### Crystals of space group I-4m2 that contain phosphorus: lattice parameter a, elastic constant C11, bulk modulus and elastic constant C44

This table holds calculated lattice parameter a, elastic constant C11, bulk modulus and elastic constant C44 for 6 crystals of space group I-4m2 that contain phosphorus. The method is MACE-MPA-0+D3(BJ), and the program is MACE.

| crystal | a (Å) | C11 (GPa) | bulk modulus (GPa) | C44 (GPa) |
|---|---|---|---|---|
| In5SbAs2P2 | 4.33 | 93.97 | 59.8 | 30.81 |
| In3AsP2 | 4.23 | 109.84 | 68.2 | 36.39 |
| In5AsP4 | 4.21 | 112.87 | 69.6 | 37.72 |
| AlGa4P5 | 3.85 | 149.79 | 87.0 | 53.22 |
| Ga3AsP2 | 3.90 | 145.10 | 82.8 | 53.84 |
| Al3AsP2 | 3.90 | 164.45 | 99.4 | 58.97 |

Bulk modulus and elastic constant C11 put the crystals in identical order. Mean elastic constant C11: 105.56 GPa for the 3 crystals that contain indium, 153.11 GPa for the rest. Replacing one element by its heavier group neighbours lowers the elastic constant C11 each time: Al3AsP2 164.45 GPa, Ga3AsP2 145.10 GPa, In3AsP2 109.84 GPa. Of all entries, Al3AsP2 has the highest elastic constant C11 (164.45 GPa) and In5SbAs2P2 the lowest (93.97 GPa).